### Single layers that contain sulfur: band gap and ionisation energy

For 12 single layers that contain sulfur, this entry gives band gap and ionisation energy as obtained from HSEsol calculations in VASP 6.6.1. Relaxed structures served as input, obtained beforehand with LDA.

| crystal | band gap (eV) | ionisation energy (eV) |
|---|---|---|
| SbSBr | 0.931 | 6.28 |
| GeS | 0.974 | 5.23 |
| ZrSnS4 | 1.008 | 7.13 |
| HfSnS4 | 1.043 | 7.14 |
| Cd2SeS | 1.175 | 5.57 |
| Sn2SeS | 1.502 | 4.61 |
| Ge2SeS | 1.506 | 4.60 |
| Pb2SeS | 1.814 | 4.67 |
| BiSBr | 2.133 | 7.11 |
| WMoSe3S | 2.244 | 5.78 |
| NbReW2S8 | 2.344 | 6.38 |
| WMoS4 | 2.404 | 6.24 |

Between Ge2SeS, at 4.60 eV, and HfSnS4, at 7.14 eV, lie all other ionisation energies of the table. In this set, the ionisation energy does not follow the band gap in any recognizable way.